The following table contains 8 crystals that contain zinc. For each, the band gap, effective hole mass and effective electron mass were computed with AM05+U in VASP 6.6.1.

```
crystal,structure,band gap (eV),hole mass (mₑ),electron mass (mₑ)
Zn2Hg2SeS3,P3m1,0.40,0.192,0.068
Zn2Pb2SeS3,P3m1,0.70,0.737,0.717
Zn3HgSe2S2,P3m1,0.94,0.335,0.111
Zn2Cd2SeS3,P3m1,1.44,0.397,0.149
Zn3CdSe2S2,P3m1,1.59,0.344,0.139
Mg2Zn2SeS3,P3m1,2.26,0.477,0.209
MgZnO2,P4/mmm,2.45,0.798,0.258
Mg2ZnO3,P-3m1,3.62,1.139,0.314
```

Crystals with a larger effective hole mass tend to have a larger band gap as well, although the relation is not strict. One departure from the trend concerns Zn2Pb2SeS3 and Zn3CdSe2S2. With an effective hole mass of 0.737 mₑ, Zn2Pb2SeS3 lies above Zn3CdSe2S2 at 0.344 mₑ, but its band gap, 0.70 eV, is smaller than that of Zn3CdSe2S2, 1.59 eV. Averaged over the 3 crystals that contain magnesium, the band gap is 2.78 eV. For the others, the average is 1.01 eV. The band gap ranges from 0.40 eV for Zn2Hg2SeS3 to 3.62 eV for Mg2ZnO3.